VASP calculations with rev-vdW-DF2 supplied the energy above the bulk, mean nearest-neighbour distance and band gap of the 9 sheets that contain oxygen tabulated below.

```
crystal,form,energy above the bulk (J/m²),mean nearest-neighbour distance (Å),band gap (eV)
AlBCO,single layer,0.41,1.71,1.38
V2PbO6,2 layers,0.72,1.80,1.93
AlGaO3,3 layers,1.03,1.84,0.00
NiO2,single layer,0.30,1.88,1.29
WO2,4 layers,0.32,2.05,1.12
NbSn2BiO6,2 layers,0.21,2.08,1.98
ZnPbO2,single layer,0.25,2.15,0.41
TiBrO,single layer,0.23,2.21,0.00
Tl2O,3 layers,0.29,2.55,0.83
```

Crystals with a larger mean nearest-neighbour distance tend to have a lower energy above the bulk. Compared with NbSn2BiO6, Tl2O has a larger mean nearest-neighbour distance, 2.55 Å against 2.08 Å. Even so, its energy above the bulk of 0.29 J/m² is higher than that of NbSn2BiO6, 0.21 J/m². Another exception is formed by AlGaO3 and AlBCO, since AlGaO3 combines the larger mean nearest-neighbour distance (1.84 Å, versus 1.71 Å for AlBCO) with an energy above the bulk that is higher (1.03 J/m², versus 0.41 J/m²).